The table below lists elastic constant C13 and transverse speed of sound for 16 crystals of space group I-4m2. These are calculated values, obtained with LDA using SIESTA.

| crystal | C13 (GPa) | transverse speed of sound (km/s) |
|---|---|---|
| ScNbSiGeO8 | 152.10 | 4.47 |
| SiGeSn2O8 | 141.62 | 3.66 |
| Ga3AsN2 | 104.26 | 3.19 |
| In3AsN2 | 88.10 | 2.11 |
| Al2CuAsSe2 | 63.77 | 2.65 |
| Al3As2P | 59.52 | 3.61 |
| AlIn2P3 | 58.23 | 3.02 |
| Ga3As2P | 55.83 | 3.10 |
| Al2CuAsTe2 | 54.40 | 2.46 |
| Al2InAs3 | 54.34 | 2.85 |
| MgScS2I | 52.92 | 1.78 |
| In3As2P | 50.49 | 2.34 |
| Cd3Te2Se | 45.95 | 1.55 |
| Mg5TeSe4 | 43.81 | 2.15 |
| AlIn2Sb2P | 43.61 | 2.37 |
| Al2InSb3 | 41.11 | 2.39 |

The elastic constant C13 is highest for ScNbSiGeO8, with 152.10 GPa, and lowest for Al2InSb3, with 41.11 GPa. If you compare elastic constants C13 and transverse speeds of sound, the crystals with the higher elastic constants C13 mostly also have the higher transverse speeds of sound.

In3AsN2 goes against this. Its elastic constant C13 is higher than that of Al2InAs3 (88.10 GPa against 54.34 GPa), yet its transverse speed of sound is lower (2.11 km/s against 2.85 km/s). A similar case is MgScS2I against Al2InSb3. The elastic constant C13 of MgScS2I is higher (52.92 GPa versus 41.11 GPa), but its transverse speed of sound of 1.78 km/s is lower than the 2.39 km/s of Al2InSb3. Going down the group in the series Al3As2P 59.52 GPa, Ga3As2P 55.83 GPa, In3As2P 50.49 GPa, the elastic constant C13 falls at every step.

It is worth remembering that a calculation of this type cannot say whether a crystal can be made. Some of the ones listed here exist only on paper.